**A look at density and effective electron mass in crystals that contain mercury**

Here 11 crystals that contain mercury are set side by side by their density and effective electron mass. Every value was computed with r2SCAN using VASP.

```json
[
  {"crystal": "Rb2HgF4", "structure": "I4/mmm", "density (g/cm³)": 5.1, "electron mass (mₑ)": 0.629},
  {"crystal": "Mg4Hg2Te4SeS", "structure": "C2", "density (g/cm³)": 5.0, "electron mass (mₑ)": 0.163},
  {"crystal": "Zn3Cd2HgS6", "structure": "P1", "density (g/cm³)": 5.0, "electron mass (mₑ)": 0.163},
  {"crystal": "Ga3InHg2Se8", "structure": "C2", "density (g/cm³)": 5.9, "electron mass (mₑ)": 0.136},
  {"crystal": "Na2HgSe2", "structure": "I4/mmm", "density (g/cm³)": 4.6, "electron mass (mₑ)": 0.296},
  {"crystal": "Cd4Hg2Te4SeS", "structure": "C2", "density (g/cm³)": 6.3, "electron mass (mₑ)": 0.050},
  {"crystal": "Hg2IF", "structure": "I4mm", "density (g/cm³)": 7.4, "electron mass (mₑ)": 0.700},
  {"crystal": "Cd3HgTe4", "structure": "R3m", "density (g/cm³)": 6.1, "electron mass (mₑ)": 0.048},
  {"crystal": "HgTe", "structure": "P3_121", "density (g/cm³)": 8.3, "electron mass (mₑ)": 0.412},
  {"crystal": "Zn2CdHg3S6", "structure": "P3m1", "density (g/cm³)": 6.0, "electron mass (mₑ)": 0.091},
  {"crystal": "Zn2HgS3", "structure": "P3m1", "density (g/cm³)": 5.5, "electron mass (mₑ)": 0.152}
]
```

The density spans a range from 4.6 g/cm³ for Na2HgSe2 up to 8.3 g/cm³ for HgTe. No consistent relation between the density and the effective electron mass emerges from these values. Although Rb2HgF4 and Zn3Cd2HgS6 share almost the same density, namely 5.1 g/cm³ and 5.0 g/cm³, they differ markedly in effective electron mass, with 0.629 mₑ and 0.163 mₑ.